## Computed minimum direct gaps for crystals of space group Cm

The table below lists minimum direct gaps for 9 crystals of space group Cm, calculated with HSE06@PBE in GPAW 26.7.0. Geometries come from an earlier relaxation with PBE. Mean atomic mass comes from the formula alone, not from the calculations.

```
crystal     minimum direct gap (eV)  mean atomic mass (u)
Al2Ga3SbN6                     1.20                    39
Pb6TeSe3S2                     1.07                   139
Al3Ga5N8                       3.82                    34
MgZn5Se6                       2.28                    69
Cs4P3Br3                       2.85                    86
Ge2SnTe3                       0.59                   108
Al3GaIn2P6                     2.31                    47
InBN2                          1.86                    38
Al2InN3                        2.90                    35
```

The largest minimum direct gap in the table belongs to Al3Ga5N8 (3.82 eV), the smallest to Ge2SnTe3 (0.59 eV). Minimum direct gap and mean atomic mass run against each other here: a larger minimum direct gap mostly comes with a lower mean atomic mass. The tendency breaks for Cs4P3Br3 and Al2Ga3SbN6. Although the minimum direct gap of Cs4P3Br3 (2.85 eV) is larger than that of Al2Ga3SbN6 (1.20 eV), the mean atomic mass of Cs4P3Br3 (86 u) is higher than that of Al2Ga3SbN6 (39 u). Another case of this kind concerns Al3GaIn2P6 and InBN2. Of the two, Al3GaIn2P6 has the larger minimum direct gap, 2.31 eV as opposed to 1.86 eV, whereas its mean atomic mass is higher: 47 u against 38 u for InBN2. With minimum direct gap at 2.85 eV and 2.90 eV, Cs4P3Br3 and Al2InN3 are almost equal there, yet their mean atomic mass differs: 86 u against 35 u.